Computed work function and density of states near the Fermi level of films that contain arsenic

The table lists the work function and density of states near the Fermi level of 9 films that contain arsenic, which we calculate with HSE06 in the unnamed plane-wave code. The crystal structures stem from an earlier PBEsol relaxation.

```json
[
  {"crystal": "Ba2NiPdAs2(11-20)", "crystal structure": "–", "film": "9 Å, Ni at the surface", "work function (eV)": 3.1, "DOS within 0.2 eV of the Fermi level (states/eV per atom)": 0.60},
  {"crystal": "Ba2CoPdAs2(11-20)", "crystal structure": "–", "film": "9 Å, Co at the surface", "work function (eV)": 3.1, "DOS within 0.2 eV of the Fermi level (states/eV per atom)": 0.32},
  {"crystal": "BaPdAs(11-20)", "crystal structure": "–", "film": "9 Å, Pd at the surface", "work function (eV)": 3.3, "DOS within 0.2 eV of the Fermi level (states/eV per atom)": 0.36},
  {"crystal": "La5As4P(100)", "crystal structure": "Immm", "film": "6.5 Å", "work function (eV)": 3.4, "DOS within 0.2 eV of the Fermi level (states/eV per atom)": 0.36},
  {"crystal": "Ba2PdPtAs2(11-20)", "crystal structure": "–", "film": "9 Å, Pt at the surface", "work function (eV)": 3.4, "DOS within 0.2 eV of the Fermi level (states/eV per atom)": 0.62},
  {"crystal": "BaCu4As2(10-10)", "crystal structure": "R-3m", "film": "4.8 Å", "work function (eV)": 3.6, "DOS within 0.2 eV of the Fermi level (states/eV per atom)": 0.44},
  {"crystal": "SrPdAs(11-20)", "crystal structure": "P6_3/mmc", "film": "8.5 Å", "work function (eV)": 3.8, "DOS within 0.2 eV of the Fermi level (states/eV per atom)": 0.34},
  {"crystal": "Ti10Ta5Bi3As2(110)", "crystal structure": "–", "film": "12 Å, As at the surface", "work function (eV)": 4.1, "DOS within 0.2 eV of the Fermi level (states/eV per atom)": 0.56},
  {"crystal": "Hf2AsP(11-20)", "crystal structure": "P6_3/mmc", "film": "3.7 Å", "work function (eV)": 4.6, "DOS within 0.2 eV of the Fermi level (states/eV per atom)": 0.36}
]
```

Splitting the table, we find a mean work function of 3.3 eV for the 5 crystals that contain barium and of 4.0 eV for all others. Sorting by the work function leaves the density of states near the Fermi level without any clear pattern.